# Table of density of states near the Fermi level and substitution energy for arsenic-doped crystals

r2SCAN calculations in VASP give the density of states near the Fermi level and substitution energy of the 11 arsenic-doped crystals listed here.

| crystal | crystal structure | defect | DOS within 0.4 eV of the Fermi level (states/eV per atom) | substitution energy (eV) |
|---|---|---|---|---|
| Li3Zn | Fm-3m | As-doped, cell of 32 atoms | 0.355 | -2.51 |
| ThSiS | I4/mmm | As-doped, cell of 30 atoms | 0.208 | -0.99 |
| SrPd2Ge2 | I4/mmm | As-doped, cell of 25 atoms | 0.507 | -0.36 |
| In3Au2Sn | R3m | As-doped, cell of 24 atoms | 0.338 | 0.58 |
| Ru | hcp | As-doped, cell of 36 atoms | 0.815 | 0.80 |
| Hf2Ni2Si3 | Cmcm | As-doped, cell of 28 atoms | 0.394 | 0.80 |
| Mo3Si5Ge | Fmm2 | As-doped, cell of 27 atoms | 0.153 | 0.98 |
| TiTaSi4 | Amm2 | As-doped, cell of 30 atoms | 0.418 | 1.04 |
| PtSi | Pnma | As-doped, cell of 32 atoms | 0.252 | 1.23 |
| TaC | rock salt | As-doped, cell of 54 atoms | 0.266 | 5.08 |
| MgCu2O3 | Pmmn | As-doped, cell of 48 atoms | 0.352 | 5.87 |

Of all entries, As-doped Ru has the highest density of states near the Fermi level (0.815 states/eV per atom) and As-doped Mo3Si5Ge the lowest (0.153 states/eV per atom). Across this table, density of states near the Fermi level and substitution energy are not clearly related. Averaged over the 5 crystals that contain silicon, the density of states near the Fermi level is 0.285 states/eV per atom, against 0.439 states/eV per atom for the others. The defects are neutral, and their energies refer to atoms exchanged with the pure elements.